Density and volume per atom for a set of crystals of space group Fm-3m that contain germanium

For 13 crystals of space group Fm-3m that contain germanium, the density and volume per atom were calculated with PBE in VASP and collected in the table below.

\begin{tabular}{lrr}
\hline
crystal & density (g/cm³) & volume per atom (Å³) \\
\hline
K3Ge & 2.0 & 40.31 \\
Ca7Ge & 2.0 & 36.43 \\
OsGe7 & 4.9 & 29.47 \\
Y3Ge6S & 4.9 & 24.86 \\
Ge3I & 6.1 & 23.35 \\
Zr7Ge & 6.8 & 21.87 \\
YGe6 & 5.8 & 21.42 \\
Zr6RuGe & 7.3 & 20.43 \\
PtGe3 & 9.7 & 17.63 \\
NiPdGe6 & 7.3 & 17.20 \\
AlGeS6 & 3.6 & 16.93 \\
NiGe3 & 7.0 & 16.51 \\
W3Ge & 16.4 & 15.83 \\
\hline
\end{tabular}

A larger volume per atom tended to go with a lower density in this table. Zr7Ge and AlGeS6 did not fit this. The volume per atom of Zr7Ge was larger (21.87 Å³ against 16.93 Å³), but its density, 6.8 g/cm³, was higher than the 3.6 g/cm³ of AlGeS6.

Zr7Ge is the denser of the two although it has the larger volume per atom. The reason is that its atoms are heavier on average, with a mean atomic mass of 88.9 u against 36.5 u for AlGeS6. Likewise, PtGe3 had a larger volume per atom than NiGe3, 17.63 Å³ compared with 16.51 Å³. Its density, at 9.7 g/cm³, was nevertheless higher than the 7.0 g/cm³ recorded for NiGe3. Since density is the mean atomic mass divided by the volume per atom, PtGe3 can be denser than NiGe3 despite its larger volume per atom. Its atoms are heavier on average: 103.2 u against 69.1 u. The volume per atom ranged from 15.83 Å³ for W3Ge to 40.31 Å³ for K3Ge. Since PBE usually overestimates volumes slightly, the densities it gives are usually slightly too low.